### Crystals of space group Pmmm that contain copper: lattice parameter b and maximum zone-centre phonon frequency without LO shift

The following values are calculated, not measured: lattice parameter b and maximum zone-centre phonon frequency without LO shift for 8 crystals of space group Pmmm that contain copper, obtained with PET-MAD-S 1.6 in UPET 0.3.1.

| crystal | b (Å) | max. phonon at Γ, no LO shift (cm⁻¹) |
|---|---|---|
| Sc2Cu3Ru3C2 | 4.08 | 667.44 |
| Ta2AlCu | 3.99 | 349.12 |
| Ti2AlCu | 3.86 | 346.31 |
| Nb2AlCu | 3.99 | 345.79 |
| AlCuAgPt | 3.82 | 244.85 |
| ZnTlCuSb2 | 3.59 | 244.15 |
| CuPt3 | 3.77 | 197.15 |
| ZnCu2Hg | 3.07 | 192.03 |

ZnCu2Hg shows the lowest maximum zone-centre phonon frequency without LO shift (192.03 cm⁻¹), and Sc2Cu3Ru3C2 the highest (667.44 cm⁻¹). On the whole, the lattice parameter b follows the maximum zone-centre phonon frequency without LO shift: where the maximum zone-centre phonon frequency without LO shift is higher, the lattice parameter b is usually larger too. Compare Ti2AlCu with Nb2AlCu. The maximum zone-centre phonon frequency without LO shift is 346.31 cm⁻¹ for Ti2AlCu and 345.79 cm⁻¹ for Nb2AlCu, so it is higher for Ti2AlCu, yet the lattice parameter b of Ti2AlCu, 3.86 Å, is smaller than the 3.99 Å of Nb2AlCu.